The following table gives calculated values for 17 films with (001) faces. The work function and density of states near the Fermi level were computed with r2SCAN, and all runs were performed with VASP. Before the present calculations, PBE had been used to relax the crystal structures.

```
crystal        crystal structure                    film  work function (eV)  DOS within 0.2 eV of the Fermi level (states/eV per atom)
HfC(001)               rock salt                   7.0 Å               3.874                                                        0.1
GaPt(001)                  P2_13                   9.9 Å               4.664                                                        0.3
AlCu3(001)                  Pmmn                   9.0 Å               4.579                                                        0.3
TaNb2C3(001)              I4/mmm                  20.2 Å               3.572                                                        0.3
NbC(001)               rock salt                  17.9 Å               3.651                                                        0.4
TaAl12(001)                 Im-3                  11.5 Å               4.190                                                        0.4
LaB12(001)                 Fm-3m                   7.6 Å               4.674                                                        0.4
TiWO4(001)                P2_1/c                   7.5 Å               4.238                                                        0.4
NbPS(001)                   Immm                   6.0 Å               5.173                                                        0.4
NaHg(001)                      –  8 Å, Hg at the surface               2.896                                                        0.4
LiNiO2(001)             I4_1/amd                   8.3 Å               4.944                                                        0.5
Ta2NbSi6(001)               C222                  13.2 Å               4.192                                                        0.6
ScAu2(001)                I4/mmm                  13.2 Å               4.780                                                        0.7
ZrNi(001)                   Cmcm                  12.2 Å               3.878                                                        0.8
CoMo2S4(001)                C2/m                   5.4 Å               5.181                                                        0.9
Nb(001)                      bcc                  21.5 Å               3.530                                                        1.3
Hf2Cu(001)                I4/mmm                  11.2 Å               3.839                                                        1.7
```

The largest work function in the table belongs to CoMo2S4(001) (5.181 eV), the smallest to NaHg(001) (2.896 eV). The values of work function and density of states near the Fermi level do not appear to be related in any systematic way here. HfC(001) and Hf2Cu(001) show that a similar work function need not imply a similar density of states near the Fermi level: their work functions are 3.874 eV and 3.839 eV, their densities of states near the Fermi level 0.1 states/eV per atom and 1.7 states/eV per atom. The 3 crystals that contain carbon have a mean work function of 3.699 eV, compared with 4.340 eV for the others.